The table lists the effective electron mass, elastic constant C11 and shear modulus of 7 crystals that contain sodium, which I calculated with vdW-DF-cx in SIESTA.

| crystal | structure | electron mass (mₑ) | C11 (GPa) | shear modulus (GPa) |
|---|---|---|---|---|
| NaF | rock salt | 0.564 | 90.5 | 29.83 |
| NaLi2P | Heusler | 0.309 | 69.8 | 28.50 |
| NaLi2As | Heusler | 0.291 | 59.3 | 22.71 |
| Rb2NaYF6 | Fm-3m | 0.512 | 77.2 | 22.27 |
| Cs2NaYF6 | Fm-3m | 0.454 | 60.7 | 19.39 |
| KNaAl2Te4 | I422 | 0.304 | 36.5 | 14.89 |
| NaBr | rock salt | 0.327 | 47.2 | 12.12 |

The effective electron mass ranges from 0.291 mₑ for NaLi2As to 0.564 mₑ for NaF. Broadly, the elastic constant C11 rises with the effective electron mass across the table, though not in every case. One exception is Cs2NaYF6: its effective electron mass is larger than that of NaLi2P (0.454 mₑ against 0.309 mₑ), yet its elastic constant C11 is lower (60.7 GPa against 69.8 GPa). Split by whether they contain fluorine, the crystals give mean effective electron masses of 0.510 mₑ (the 3 that do) and 0.308 mₑ (the rest). NaLi2P and KNaAl2Te4 have nearly the same effective electron mass (0.309 mₑ and 0.304 mₑ) but clearly different elastic constants C11 (69.8 GPa and 36.5 GPa).